# Overview of sheets that contain nitrogen with calculated band gap, energy above the bulk and layer spacing

The values in this table come from PBE+D3(BJ) calculations in the unnamed code and cover the band gap, energy above the bulk and layer spacing of 8 sheets that contain nitrogen.

| crystal | form | band gap (eV) | energy above the bulk (J/m²) | layer spacing (Å) |
|---|---|---|---|---|
| BiSbN2F2 | 2 layers | 1.85 | 0.50 | 5.90 |
| Zn2NCl | 2 layers | 0.00 | 0.38 | 6.49 |
| SiPbN2 | 2 layers | 0.00 | 0.57 | 7.23 |
| Ti4BrN4Cl3 | 2 layers | 0.39 | 0.28 | 7.93 |
| Ti2BrN2Cl | 2 layers | 0.20 | 0.30 | 8.02 |
| Zr2TiSnN4Cl4 | 3 layers | 1.32 | 0.25 | 8.04 |
| HfBrN | 3 layers | 2.11 | 0.26 | 8.63 |
| ZrTiTe2N | 2 layers | 0.00 | 0.60 | 9.83 |

ZrTiTe2N has the highest energy above the bulk in the table, at 0.60 J/m², and Zr2TiSnN4Cl4 the lowest, at 0.25 J/m². In general, the band gap falls as the energy above the bulk rises, although not in every case. The tendency does not hold between BiSbN2F2 and Ti4BrN4Cl3: the energy above the bulk is 0.50 J/m² for BiSbN2F2 and 0.28 J/m² for Ti4BrN4Cl3, but the band gap is 1.85 eV for BiSbN2F2 and 0.39 eV for Ti4BrN4Cl3, so BiSbN2F2 has the larger band gap. For the 4 crystals that contain chlorine, the mean energy above the bulk comes to 0.30 J/m². The remaining crystals average 0.48 J/m².